Maximum atomic spin moment and substitution energy across point defects in crystals that contain nitrogen

This entry records maximum atomic spin moment and substitution energy for 6 point defects in crystals that contain nitrogen. None of the values are measured: each comes from a PBEsol calculation in VASP.

```
crystal,crystal structure,defect,max. spin moment of an atom (μB),substitution energy (eV)
Al5GaN6,P31m,"C-doped, cell of 36 atoms",0.266,4.89
Si2N2O,Cmc2_1,"Sb-doped, cell of 30 atoms",0.213,6.21
Si3Ge3N8,R-3m,"In-doped, cell of 28 atoms",0.098,6.09
Hf4CrN5,I4/m,"P-doped, cell of 30 atoms",2.204,3.04
LaY2N3,P-3m1,"C-doped, cell of 24 atoms",0.261,4.11
Si3N4,P31c,"Bi-doped, cell of 28 atoms",0.229,7.83
```

On the whole, crystals with a larger maximum atomic spin moment have a lower substitution energy. The tendency is not without exceptions. Compare Bi-doped Si3N4 and In-doped Si3Ge3N8. Although Bi-doped Si3N4 has the larger maximum atomic spin moment (0.229 μB, with 0.098 μB for In-doped Si3Ge3N8), its substitution energy is higher, at 7.83 eV against 6.09 eV. For substitution energy, the extremes are Bi-doped Si3N4 at 7.83 eV and P-doped Hf4CrN5 at 3.04 eV, the former being the highest and the latter the lowest in the set.

The energies listed are for neutral defects, referenced to the pure elements for the atoms added or removed.